The table below contains 8 point defects in crystals that contain indium, together with their maximum atomic spin moment and gap between filled and empty levels as calculated in SIESTA 5.4.2 with LDA. Before these calculations, the structures were relaxed with r2SCAN.

```
crystal	crystal structure	defect	max. spin moment of an atom (μB)	gap between filled and empty levels (eV)
InAlN2	P3m1	Pb-doped, cell of 36 atoms	0.28	0.000
AlIn3P4	P-43m	P interstitial, cell of 33 atoms	0.43	0.000
Mg2InAgS4	I-42m	5% Bi	0.48	0.141
In2Se3	–	P-doped, sheet, cell of 30 atoms	0.55	0.190
ScInO3	R-3	In vacancy, cell of 39 atoms	0.55	0.162
InBO3	R-3c	16.7% N	0.70	0.462
AlIn2N3	P3m1	In vacancy (site 2 of 4), cell of 35 atoms	0.79	0.000
InCuO2	R-3m	Co-doped, cell of 28 atoms	1.95	0.000
```

The mean gap between filled and empty levels is 0.000 eV for the 3 crystals that contain aluminium and 0.191 eV for the others. The maximum atomic spin moment and the gap between filled and empty levels show no clear relation in this table.